Table of minimum direct gaps for crystals of space group Cm that contain oxygen

In this exercise we look at 10 crystals of space group Cm that contain oxygen. Their minimum direct gaps were calculated with PBEsol, using GPAW, and are listed in the table. One column is not a calculated result: the mean atomic mass, which is fixed by the formula.

| crystal | mean atomic mass (u) | minimum direct gap (eV) |
|---|---|---|
| Ta2BiPTe4O4 | 98.0 | 0.23 |
| Ag2HgSiTe3O | 105.4 | 0.45 |
| In2Cd3GeO8 | 54.8 | 0.49 |
| HfWO5 | 63.2 | 0.87 |
| MgZnSn2O6 | 42.3 | 1.65 |
| MgZnGe2O6 | 33.1 | 1.81 |
| TaVCdO6 | 48.9 | 2.11 |
| AlInO3 | 38.0 | 2.15 |
| LaYSc2O6 | 41.4 | 3.45 |
| MgZnSi2O6 | 24.2 | 3.47 |

On the whole, the mean atomic mass is lower where the minimum direct gap is larger. Against this tendency, LaYSc2O6 has a larger minimum direct gap than MgZnGe2O6 (3.45 eV against 1.81 eV) and still a higher mean atomic mass (41.4 u against 33.1 u). The series MgZnSi2O6 3.47 eV, MgZnGe2O6 1.81 eV, MgZnSn2O6 1.65 eV replaces one element by the next in its group, and each step lowers the minimum direct gap.